**Computed minimum direct gaps, crystals that contain carbon**

The table lists the minimum direct gaps of 12 crystals that contain carbon, calculated with G0W0@PBE in VASP. All structures were taken from an earlier relaxation with PBEsol. The mean atomic mass is not a calculated result. It follows from the chemical formula.

```
crystal  structure  minimum direct gap (eV)  mean atomic mass (u)
Sc2CS         P3m1                     2.07                 33.50
Ti2CO2       I-4m2                     1.76                 27.95
MgAl2C2      P-3m1                     3.77                 20.46
Sn2CO2       I-4m2                     0.77                 56.29
Si3C5        P-43m                     2.18                 18.04
GePbC2       P-4m2                     0.94                 75.96
CaC2           P-1                     4.33                 21.37
LiC           Immm                     5.68                  9.48
Si2CO6          C2                     9.45                 18.24
HfSi2C3     Cmc2_1                     0.52                 45.12
Sn2CO6          C2                     3.46                 38.38
CuCSN       P6_3mc                     3.17                 30.41
```

Si2CO6 and HfSi2C3 mark the two ends of the range in minimum direct gap, with 9.45 eV and 0.52 eV. Most crystals with a higher mean atomic mass have a smaller minimum direct gap, with some exceptions. The trend does not always hold. CaC2 has a higher mean atomic mass than Si3C5 (21.37 u against 18.04 u), yet its minimum direct gap is larger: 4.33 eV compared with 2.18 eV. Sn2CO6 and Ti2CO2 also run against the trend. The mean atomic mass of Sn2CO6 is higher (38.38 u against 27.95 u), but the minimum direct gap of Sn2CO6, 3.46 eV, is larger than the 1.76 eV found for Ti2CO2. For Si3C5 the mean atomic mass is 18.04 u, for Si2CO6 it is 18.24 u, almost the same. The minimum direct gap, by contrast, is 2.18 eV for Si3C5 and 9.45 eV for Si2CO6.